# Computed net spin moments per atom of crystals that contain titanium

The values in the table were obtained from WC calculations in SIESTA and cover the net spin moments per atom of 9 crystals that contain titanium. Structural relaxation had been carried out earlier with PBE, and the relaxed structures were used as given. The column for mean atomic mass was filled in from the formulas, not from the calculations.

```
crystal	net moment per atom (μB)	mean atomic mass (u)
TiVO4 (I-4m2)	0.165	27
TiCrO4 (Cmmm)	0.333	27
YTiAl2O6 (P-3m1)	0.100	29
TiVO3 (R-3)	0.000	29
CaTi4Cu3O12 (Im-3)	0.000	31
ZrTiNbO6 (P3m1)	0.108	36
Sr2TiRuO6 (P4/mbm)	0.140	42
Ti2Nb3VN6 (Cm)	0.035	42
Ti2Nb3CrN6 (Cm)	0.168	43
```

A nearly equal net spin moment per atom did not mean a similar mean atomic mass: TiVO4 (0.165 μB) and Ti2Nb3CrN6 (0.168 μB) gave a mean atomic mass of 27 u and 43 u, respectively. Comparing the net spin moment per atom with the mean atomic mass gave no clear pattern for the crystals in the table.